Table of density of states near the Fermi level and maximum atomic spin moment for point defects in crystals that contain lithium

This table covers 6 point defects in crystals that contain lithium. The density of states near the Fermi level and maximum atomic spin moment shown for each were calculated with PBE, with VASP 6.6.1 as the code.

```
crystal     crystal structure                                               defect  DOS within 0.4 eV of the Fermi level (states/eV per atom)  max. spin moment of an atom (μB)
LiBC5                    Amm2                                             16.7% Ni                                                       0.08                               0.6
Li2MnNiO4               I-4m2                  Ni-on-Mn antisite, cell of 32 atoms                                                       0.25                               3.2
LiNiO2               I4_1/amd                                               25% Ge                                                       0.27                               1.4
Li3FeN2                  Ibam                           Ag-doped, cell of 24 atoms                                                       0.39                               1.2
LiCo2O4                  P2/m           Co vacancy (site 1 of 2), cell of 27 atoms                                                       0.52                               0.7
Li4Fe3MoP4               Amm2  Li vacancy (next to 4 Fe and 5 P), cell of 23 atoms                                                       0.54                               1.5
```

The highest density of states near the Fermi level in the table belongs to the Li vacancy in Li4Fe3MoP4 (0.54 states/eV per atom), and the lowest to LiBC5 with 16.7% Ni (0.08 states/eV per atom). The density of states near the Fermi level and the maximum atomic spin moment appear unrelated in this table, at least in any clear way.